### Calculated Poisson's ratio, mean nearest-neighbour distance and density of crystals of two elements

We consider 19 crystals of two elements. Their Poisson's ratio, mean nearest-neighbour distance and density were calculated at the GFN1-xTB level with tblite 0.8.0 and are listed in the table. The column for the mean atomic mass is derived from the formula rather than from the calculations.

```
crystal,structure,Poisson's ratio,mean atomic mass (u),mean nearest-neighbour distance (Å),density (g/cm³)
BN,P-6m2,0.2405,12.41,1.4462,2.2
BN,P6_3/mmc,0.2397,12.41,1.4462,2.2
SiC3,P-4m2,0.2144,16.03,1.6961,3.2
SiC,P-6m2,0.2449,20.05,1.7991,2.9
SiC,I2_12_12_1,0.3109,20.05,1.8186,2.9
BeSe,zinc blende,0.1873,43.99,2.2273,4.3
MoSe3,Cmcm,0.3036,83.22,2.3905,5.9
AlP,R-3m,0.2983,28.98,2.3956,2.1
InP,R-3m,0.3218,72.90,2.4095,4.4
AlAs,zinc blende,0.3187,50.95,2.4148,3.9
Si5Sn3,Cmm2,0.3554,62.07,2.4715,4.2
BeSe,NiAs type,0.3147,43.99,2.4742,4.8
GaAs,R-3m,0.2762,72.32,2.4993,4.7
ZrS2,Pca2_1,0.2928,51.78,2.5427,4.2
CuCl,rock salt,0.3643,49.50,2.5581,4.9
InP,zinc blende,0.3306,72.90,2.5872,4.5
GaAs,rock salt,0.3569,72.32,2.6977,6.1
Nb7Au,Im-3m,0.3232,105.91,2.8471,9.9
TaNb6,I4/mmm,0.3304,105.48,2.8922,9.3
```

The Poisson's ratio and the mean nearest-neighbour distance broadly rise together: a higher Poisson's ratio usually goes with a larger mean nearest-neighbour distance. An example that departs from the trend is InP (R-3m). Its Poisson's ratio of 0.3218 lies above the 0.2928 of ZrS2, yet its mean nearest-neighbour distance is smaller: 2.4095 Å against 2.5427 Å. One more departure from the trend concerns SiC (I2_12_12_1) and GaAs (R-3m), where the crystal with the higher Poisson's ratio, SiC (I2_12_12_1) at 0.3109 against 0.2762, does not have the expected mean nearest-neighbour distance: its value of 1.8186 Å is smaller than the 2.4993 Å found for GaAs (R-3m).